For 13 films with (110) faces that contain palladium I calculated net spin moment per atom, work function and density of states near the Fermi level with PBEsol. The runs were done in VASP, and the results are in the table.

| crystal | crystal structure | film | net moment per atom (μB) | work function (eV) | DOS within 0.2 eV of the Fermi level (states/eV per atom) |
|---|---|---|---|---|---|
| Ti3Au2Pd(110) | – | 7 Å, Pd at the surface | 0.301 | 4.055 | 1.2 |
| Mn2NiPd(110) | P4/mmm | 4.1 Å | 2.233 | 4.517 | 0.6 |
| MnCrNiPd(110) | – | 8 Å, Cr at the surface | 2.035 | 4.576 | 1.2 |
| MnFeNiPd(110) | P4mm | 5.7 Å | 1.981 | 4.589 | 0.8 |
| Co5Pd(110) | P4/mmm | 7.2 Å | 1.506 | 4.806 | 1.2 |
| Fe2PdRu(110) | P4/mmm | 8.4 Å | 1.766 | 4.838 | 1.5 |
| FePdRh2(110) | – | 8 Å, Fe at the surface | 1.092 | 4.867 | 1.4 |
| Co3Pd2(110) | I4/mmm | 3.7 Å | 1.293 | 4.904 | 1.3 |
| CoNiPd(110) | I4mm | 7.3 Å | 1.001 | 4.957 | 1.2 |
| Ni4PdPt(110) | – | 8 Å, Pd at the surface | 0.571 | 5.036 | 1.7 |
| CoNiPd2(110) | Pmm2 | 10.6 Å | 0.828 | 5.142 | 1.2 |
| Ni3Pd(110) | Pmmm | 8.3 Å | 0.605 | 5.193 | 1.7 |
| Ni5Pd3Pt2(110) | – | 9 Å, Pt at the surface | 0.548 | 5.442 | 1.6 |

There is a positive tendency between work function and density of states near the Fermi level. Where the work function is larger, the density of states near the Fermi level is mostly higher too. Compare CoNiPd2(110) with Fe2PdRu(110): work function 5.142 eV against 4.838 eV, so CoNiPd2(110) has the larger work function. Its density of states near the Fermi level, 1.2 states/eV per atom, is still lower than the 1.5 states/eV per atom of Fe2PdRu(110). A further exception is MnFeNiPd(110) against Ti3Au2Pd(110). MnFeNiPd(110) has 4.589 eV for work function and Ti3Au2Pd(110) has 4.055 eV, so MnFeNiPd(110) has the larger work function, while the density of states near the Fermi level of MnFeNiPd(110) (0.8 states/eV per atom) is lower than that of Ti3Au2Pd(110) (1.2 states/eV per atom). The work function of CoNiPd2(110) (5.142 eV) is close to that of Ni3Pd(110) (5.193 eV). Their density of states near the Fermi level values, 1.2 states/eV per atom and 1.7 states/eV per atom, are not. 3 of the crystals contain manganese. Their mean work function is 4.561 eV, compared with 4.924 eV for the rest. Of all entries, Ni5Pd3Pt2(110) has the largest work function, at 5.442 eV. Ti3Au2Pd(110) has the smallest, at 4.055 eV.